### Table of point defects in crystals that contain palladium with density of states near the Fermi level, change in volume per atom and distance to the site's neighbours

Below are density of states near the Fermi level, change in volume per atom and distance to the site's neighbours for 15 point defects in crystals that contain palladium. All numbers come from our own PBE calculations in CP2K 2026.2.

```
crystal      crystal structure                                           defect  DOS within 0.4 eV of the Fermi level (states/eV per atom)  change in volume (%)  mean distance to neighbours (Å)
PdPt3Si4                  Amm2                                         8.33% Co                                                        0.2                 -1.59                            2.404
Pd2Si                    P-62m                                         16.7% Ge                                                        0.2                  1.34                            2.684
Al2AgPd                Heusler                                         12.5% Si                                                        0.3                  0.62                            2.766
PdPtSi2                 Pmc2_1  25% Sn, +2.4% biaxial strain in the (010) plane                                                        0.3                  6.86                            2.831
NiPdSiGe                  Pmm2                                         12.5% Sn                                                        0.3                  1.71                            2.743
Ni3PdSi4                    Pm                                         12.5% In                                                        0.3                  4.50                            2.678
Cu3Pd                   P4/mmm    25% Au, −2% biaxial strain in the (001) plane                                                        0.3                  0.69                            2.639
MgPd3                   I4/mmm                                         16.7% Cd                                                        0.3                  4.15                            2.884
Ga3Pd7                    C2/m                                         7.14% In                                                        0.3                  1.95                            2.894
HfTaPd2Si4                  Pm  12.5% Pt, −1% biaxial strain in the (100) plane                                                        0.4                 -0.04                            2.597
PdRuSi4                   R-3m                       Ga-doped, cell of 24 atoms                                                        0.4                  0.92                            2.734
PdPb2                   I4/mcm                       Au-doped, cell of 24 atoms                                                        0.5                  1.27                            3.084
CaPd2Ge2                I4/mmm                                           25% Ga                                                        0.5                 -0.25                            2.546
La2Pd3IrGe4               P4mm                                           25% Zn                                                        0.6                 -0.27                            2.550
LaPd2Ge2                  Fmmm  25% Al, +1.6% biaxial strain in the (110) plane                                                        0.6                 -0.41                            2.537
```

Au-doped PdPb2 has the largest distance to the site's neighbours in the table, at 3.084 Å, and PdPt3Si4 with 8.33% Co the smallest, at 2.404 Å. We see a general tendency for a larger change in volume per atom to go with a larger distance to the site's neighbours. Not every pair follows the pattern. For Ni3PdSi4 with 12.5% In and Au-doped PdPb2, the changes in volume per atom are 4.50 % and 1.27 %, so Ni3PdSi4 with 12.5% In has the larger change in volume per atom, yet the distances to the site's neighbours are 2.678 Å and 3.084 Å, and the distance to the site's neighbours of Ni3PdSi4 with 12.5% In is the smaller one. We split the table: 4 crystals contain germanium and average 2.594 Å for the distance to the site's neighbours, the remaining ones 2.745 Å.